**Crystals that contain cadmium, calculated minimum direct gap and volume per atom**

For 18 crystals that contain cadmium, the minimum direct gap and volume per atom were calculated at the AM05 level in SIESTA 5.4.2. The results are tabulated below. The mean atomic mass was not a result of the calculations. It followed from the chemical formula.

| crystal | structure | mean atomic mass (u) | minimum direct gap (eV) | volume per atom (Å³) |
|---|---|---|---|---|
| Rb2CdPbBr6 | P4/mmm | 97.0 | 2.04 | 38.218 |
| In2CdTe4 | I-4 | 121.8 | 0.86 | 34.997 |
| ZnCdTe2 | R3m | 108.2 | 0.85 | 31.829 |
| Cd2TeSe | R3m | 107.8 | 0.29 | 31.713 |
| Cd5Te2SeS2 | I-4m2 | 96.0 | 0.57 | 29.503 |
| ZnCdPbSe3 | P3m1 | 103.7 | 1.52 | 29.336 |
| CdSe | wurtzite | 95.7 | 0.72 | 29.049 |
| TiCdCu2Te4 | I-42m | 99.7 | 0.45 | 28.840 |
| CdS | wurtzite | 72.2 | 1.34 | 25.332 |
| CdS | zinc blende | 72.2 | 1.26 | 25.324 |
| CdS | P6_3mc | 72.2 | 1.30 | 24.707 |
| CdPbSeS | R3m | 107.7 | 0.93 | 24.321 |
| CdSiAs2 | I-42d | 72.6 | 0.62 | 24.158 |
| Zn3Cd2S5 | R3m | 58.1 | 1.60 | 21.921 |
| CdSb2O6 | P-31m | 50.2 | 1.33 | 13.244 |
| Y2CdSiO6 | R-3 | 41.4 | 3.91 | 11.713 |
| Cd2GeSnO6 | R3 | 51.2 | 0.56 | 11.662 |
| BeCdO2 | P3m1 | 38.4 | 0.72 | 11.096 |

In most cases, the crystals with the higher mean atomic mass also showed the larger volume per atom. The trend did not hold for CdPbSeS compared with CdSe. Although CdPbSeS had the higher mean atomic mass (107.7 u versus 95.7 u), its volume per atom (24.321 Å³) was smaller than that of CdSe (29.049 Å³). Of the entries, 4 contain oxygen. Their mean volume per atom was 11.929 Å³, against 28.518 Å³ for the others.

Calculations of this kind did not show whether all of these crystals could be synthesised, and some were known only as hypothetical structures.